Calculated band gaps of 13 crystals that contain indium are given below. Method: HSE03. Program: VASP. Structures: relaxed with r2SCAN prior to these calculations. Mean atomic masses are taken from the formulas, not from the calculations.

| crystal | structure | mean atomic mass (u) | band gap (eV) |
|---|---|---|---|
| ScAl2InO6 | Cm | 31.0 | 3.6 |
| YScIn2N4 | Cm | 52.4 | 1.9 |
| Al7InAs8 | P-3m1 | 56.4 | 0.0 |
| Al3In2As3P2 | R3m | 59.7 | 1.5 |
| GaIn4AsP4 | R3m | 72.8 | 0.7 |
| AlGa5In2As8 | Cm | 75.3 | 1.0 |
| Al2In3As5 | R3m | 77.3 | 0.9 |
| Ga3InAs4 | P3m1 | 78.0 | 0.6 |
| GaInSe2 | R-3m | 85.6 | 0.0 |
| InAs | wurtzite | 94.9 | 0.3 |
| InSe | NiAs type | 96.9 | 0.0 |
| ScInTe2 | R-3m | 103.7 | 0.0 |
| In2BBi2P | I-4m2 | 114.9 | 0.0 |

The table shows a tendency toward a smaller band gap in crystals with a higher mean atomic mass. Al2In3As5 and Al7InAs8 depart from this. The mean atomic mass of Al2In3As5 is higher (77.3 u against 56.4 u), but its band gap is larger (0.9 eV against 0.0 eV). The 3 crystals that contain scandium have a mean band gap of 1.8 eV, the others one of 0.5 eV.